Work function and density of states near the Fermi level of films that contain lithium

This table covers 16 films that contain lithium. For each crystal it gives work function and density of states near the Fermi level. The values come from PBEsol calculations run in Quantum ESPRESSO 7.5.

```
crystal           crystal structure                     film  work function (eV)  DOS within 0.2 eV of the Fermi level (states/eV per atom)
NaLiTi2O4(010)                 C2/m                    7.3 Å                 2.1                                                      0.302
LiZr(100)                    P4/nmm                    7.5 Å                 3.1                                                      0.960
LiVO2(11-20)                   R-3m                    6.9 Å                 3.3                                                      0.529
LiGe(001)                  I4_1/amd                   22.9 Å                 3.4                                                      0.196
Li2Pt(11-20)                 P6/mmm                   12.5 Å                 3.6                                                      0.262
Li7Zn2Al6(10-11)                  –  11 Å, Zn at the surface                 3.7                                                      0.256
Li2InPd(110)                  F-43m                    6.7 Å                 3.8                                                      0.514
Li3GaIn(11-20)                  R3m                    9.0 Å                 3.8                                                      0.309
LiBi2(010)                     Cmcm                   22.9 Å                 4.0                                                      0.366
LiAg2Sn(110)                Heusler                    4.6 Å                 4.0                                                      0.340
LiGa2Ir(110)                      –   8 Å, Li at the surface                 4.1                                                      0.400
Li2Au5(100)                    C2/m                    9.4 Å                 4.1                                                      0.262
Ba2LiOsO6(110)                Fm-3m                   11.4 Å                 4.2                                                      0.510
LiAuSn2(10-10)                P-3m1                    3.8 Å                 4.3                                                      0.469
LiAu2Hg(0001)                     –   7 Å, Au at the surface                 4.4                                                      0.350
LiNiSeS(11-20)                 P3m1                    3.5 Å                 5.4                                                      0.620
```

No clear tendency links the work function to the density of states near the Fermi level in these data. The highest density of states near the Fermi level in the table is that of LiZr(100), 0.960 states/eV per atom. The lowest is that of LiGe(001), 0.196 states/eV per atom.